**Calculated net spin moment per atom and volume per atom of crystals of space group Pm**

Calculations with PBE in VASP gave the net spin moment per atom and volume per atom of 8 crystals of space group Pm. The table below shows the results.

```json
[
  {"crystal": "Li2CdNi11Bi7", "net moment per atom (μB)": 0.0, "volume per atom (Å³)": 17.6},
  {"crystal": "HfCrAl", "net moment per atom (μB)": 0.0, "volume per atom (Å³)": 16.2},
  {"crystal": "AlFe3Mo3Ge", "net moment per atom (μB)": 0.8, "volume per atom (Å³)": 13.9},
  {"crystal": "Li3Ni11As7", "net moment per atom (μB)": 0.0, "volume per atom (Å³)": 13.4},
  {"crystal": "V4CoNiPt2", "net moment per atom (μB)": 0.4, "volume per atom (Å³)": 13.3},
  {"crystal": "MnCr2P3", "net moment per atom (μB)": 0.5, "volume per atom (Å³)": 12.2},
  {"crystal": "Ni12AsP2", "net moment per atom (μB)": 0.0, "volume per atom (Å³)": 11.4},
  {"crystal": "MnCoNi2B4", "net moment per atom (μB)": 0.1, "volume per atom (Å³)": 8.0}
]
```

- In this table, the volume per atom and the net spin moment per atom show no clear relation.
- The 5 crystals that contain nickel have a mean net spin moment per atom of 0.1 μB. The others have a mean of 0.4 μB.
- The volume per atom is almost equal for Li3Ni11As7 (13.4 Å³) and V4CoNiPt2 (13.3 Å³). The net spin moment per atom is not: 0.0 μB against 0.4 μB.